This table gives lattice parameter c and minimum optical phonon frequency for 8 crystals of space group Immm that contain tellurium. None of these values are measured. They come from PET-OMat-S calculations carried out in UPET.

```
crystal     c (Å)  min. optical phonon at Γ (cm⁻¹)
Mg2ZnTeSe2  12.05                           -57.51
Mg3Te2Se    12.38                            50.49
SnPb2TeS2   13.02                           -59.07
HgPb2Te3    13.57                           -33.95
Ge2PbTe3    13.25                           -96.76
PtGe2Te3    12.32                           -52.23
ZnCd2TeSe2  12.30                           -35.27
ZnPb2TeSe2  12.95                           -70.51
```

In this table there is no clear relation between the minimum optical phonon frequency and the lattice parameter c.

When a negative frequency appears in the phonon table, it should not be taken literally. It marks an imaginary frequency, and that in turn means the structure is not stable as it stands.